Results: band gap and formation energy of crystals of space group I4_1/a that contain oxygen

The table below lists the band gap and formation energy of 10 crystals of space group I4_1/a that contain oxygen, as calculated with PBEsol in Quantum ESPRESSO. The mean atomic mass in the table is not a calculated result but follows from the chemical formula.

\begin{tabular}{lrrr}
\hline
crystal & band gap (eV) & formation energy (eV/atom) & mean atomic mass (u) \\
\hline
LiIO4 & 1.58 & -0.72 & 33 \\
NaIO4 & 1.86 & -0.73 & 36 \\
KIO4 & 2.34 & -0.80 & 38 \\
CaAu2O4 & 1.70 & -1.17 & 71 \\
BiAsO4 & 2.90 & -1.36 & 58 \\
RbTcO4 & 3.52 & -1.77 & 41 \\
TiSnO4 & 2.13 & -2.32 & 38 \\
SrWO4 & 4.38 & -2.70 & 56 \\
ScNbO4 & 3.36 & -3.14 & 34 \\
ZrHfO4 & 4.30 & -3.57 & 56 \\
\hline
\end{tabular}

The band gaps range from 1.58 eV for LiIO4 to 4.38 eV for SrWO4. In general, the band gap is smaller where the formation energy is higher. Compare BiAsO4 and TiSnO4: the formation energy is higher for BiAsO4 (−1.36 eV/atom against −2.32 eV/atom), whereas the band gap of BiAsO4 is larger (2.90 eV against 2.13 eV). This does not follow the tendency. A steady increase of the band gap is observed on going down the group in LiIO4 1.58 eV, NaIO4 1.86 eV, KIO4 2.34 eV.